## Results for crystals that contain oxygen: band gaps

Entries: 17 crystals that contain oxygen. Columns: band gaps, as calculated with revTPSS in VASP. Geometries come from an earlier relaxation with PBE. The mean atomic mass is not a calculated result. It follows from the formula.

```
crystal     structure  mean atomic mass (u)  band gap (eV)
LaLuAl2O6       I-42m                 46.38          3.803
Ba2SrZr3O9      P-3m1                 52.00          3.243
Ta2O5            Pmmn                 63.13          2.337
BaCaTi2O6        Pmm2                 36.91          2.151
Na2ZrMoO6          R3                 32.91          2.120
CaTi2PbO6      P4/mmm                 43.90          1.977
CaMn2O4          Fddd                 30.56          1.669
SrTi2SnO6      P4/mmm                 39.81          1.572
AlIn3Cd2O8       R-3m                 51.73          1.067
Sr2TaInO6      P4/mmm                 56.70          0.811
InCu7O4          C2/m                 51.97          0.426
NaLiNbO2         P3m1                 30.97          0.000
In2CO            R-3m                 64.41          0.000
MgO2         fluorite                 18.77          0.000
Sr2HfNbO6      P4/mmm                 54.26          0.000
CaCuSO           Cmcm                 37.92          0.000
CuO          P4_2/mmc                 39.77          0.000
```

Knowing the band gap of a crystal here says little about its mean atomic mass. Crystals that contain copper, 3 in all, show a mean band gap of 0.142 eV. For the others the mean is 1.482 eV.